Calculated cohesive energies of crystals that contain selenium

We calculated the cohesive energies for 7 crystals that contain selenium using r2SCAN in the unnamed code, and the results are gathered in the table. No calculation is behind the mean atomic mass. It is fixed by the composition given in the formula.

| crystal | structure | mean atomic mass (u) | cohesive energy (eV/atom) |
|---|---|---|---|
| WSe2 | P-6m2 | 113.9 | 5.0 |
| SnSe | Cmcm | 98.8 | 3.3 |
| WSeS | P-3m1 | 98.3 | 5.2 |
| SnSeS | P3m1 | 76.6 | 3.4 |
| ZnSe | F-43m | 72.2 | 2.9 |
| MoSeS | P-3m1 | 69.0 | 4.5 |
| TiSeS | P3m1 | 53.0 | 4.8 |

The mean atomic mass does not appear to depend in any clear way on the cohesive energy for these crystals. Of all entries, WSeS has the highest cohesive energy (5.2 eV/atom) and ZnSe has the lowest cohesive energy (2.9 eV/atom).